This table covers 9 crystals of two elements. For each, it gives the volume per atom and formation energy. We calculated them with PBEsol in SIESTA 5.4.2.

| crystal | volume per atom (Å³) | formation energy (eV/atom) |
|---|---|---|
| ZrS (NiAs type) | 17.19 | -1.837 |
| LaN (rock salt) | 18.28 | -1.618 |
| PbO2 (Pa-3) | 13.44 | -0.827 |
| MoB2 (P6/mmm) | 8.69 | -0.378 |
| W2N (R-3m) | 12.03 | -0.351 |
| MgH2 (Pnma) | 8.20 | -0.217 |
| TaNb6 (I4/mmm) | 17.61 | -0.004 |
| MgTi (R-3m) | 18.71 | 0.208 |
| Zn4Ni (I4/mmm) | 15.57 | 0.318 |

The formation energy is highest for Zn4Ni, at 0.318 eV/atom. It is lowest for ZrS, at -1.837 eV/atom. We find no clear link between the volume per atom and the formation energy here.